This data set holds 6 films with (010) faces with their surface energy and mean nearest-neighbour distance, all calculated with MACE-MPA-0 using MACE 0.3.16.

```
crystal,crystal structure,film,surface energy (J/m²),mean nearest-neighbour distance (Å)
NiCuRu(010),Imm2,5.4 Å,2.0,2.522
Fe3Co(010),Cmmm,8.1 Å,2.4,2.445
NiGe(010),Pnma,3.4 Å,1.1,2.356
Bi2Sb2Te5Se(010),Cm,4.3 Å,0.2,2.786
TiTa2NbO8(010),Imm2,10.3 Å,0.8,1.959
La2ScInO6(010),P2_1/c,11.7 Å,1.0,2.156
```

The largest mean nearest-neighbour distance in the table belonged to Bi2Sb2Te5Se(010) (2.786 Å), the smallest to TiTa2NbO8(010) (1.959 Å). The table showed no evident trend linking the mean nearest-neighbour distance to the surface energy.